Table of density and mean nearest-neighbour distance for crystals that contain palladium

For 17 crystals that contain palladium I calculated the density and mean nearest-neighbour distance with PBE, using the unnamed code, and collected the results below. No calculation is behind the mean atomic mass. It is read off the formula.

```
crystal              density (g/cm³)  mean nearest-neighbour distance (Å)  mean atomic mass (u)
Co2PdPtSi4 (Pm)                8.206                               2.3258                 66.46
In3CuAu2PdSn (Pmm2)           10.427                               2.7952                128.38
Ba2PdO3 (Immm)                 6.655                               2.2693                 71.51
NiPdSi2 (Pmc2_1)               6.742                               2.3484                 55.32
TiCoPd3Si10 (R3m)              5.001                               2.4398                 47.13
CuPdSi2Ge2 (R3m)               6.068                               2.5064                 61.90
Cu3Pd3Sn2 (R-3m)               9.989                               2.6817                 93.41
In2CuAu6Pd (P3m1)             13.043                               2.7150                158.14
PdPtTe2 (P-3m1)               10.389                               2.8205                139.18
Fe2CoPd (Amm2)                 9.038                               2.5115                 69.26
TiPdPt2 (P4mm)                14.538                               2.7421                136.11
Rb2HgPdI6 (I4/mmm)             4.724                               2.9940                123.93
NiPd2PtSi4 (Pm)                8.308                               2.3948                 72.37
Ni6Cu2PdSn3 (P-3m1)            9.499                               2.5595                 78.48
Mg2Cd4PdPt (Pmm2)              8.791                               2.8615                 99.97
TiPd3 (Cu3Au type)            10.083                               2.7753                 91.78
Cu2Au4Pd3Sn3 (P3m1)           10.894                               2.6161                132.53
```

Rb2HgPdI6 has the largest mean nearest-neighbour distance in the table at 2.9940 Å, and Ba2PdO3 the smallest at 2.2693 Å. On the whole, mean atomic mass goes up with mean nearest-neighbour distance: where the mean nearest-neighbour distance is larger, the mean atomic mass tends to be higher too. This does not hold for Rb2HgPdI6 and In2CuAu6Pd, though: the mean nearest-neighbour distance of Rb2HgPdI6 is larger (2.9940 Å compared with 2.7150 Å), yet its mean atomic mass is lower than that of In2CuAu6Pd (123.93 u compared with 158.14 u). TiCoPd3Si10 and Ba2PdO3 are another exception: TiCoPd3Si10 has the larger mean nearest-neighbour distance (2.4398 Å against 2.2693 Å), yet its mean atomic mass is lower (47.13 u against 71.51 u).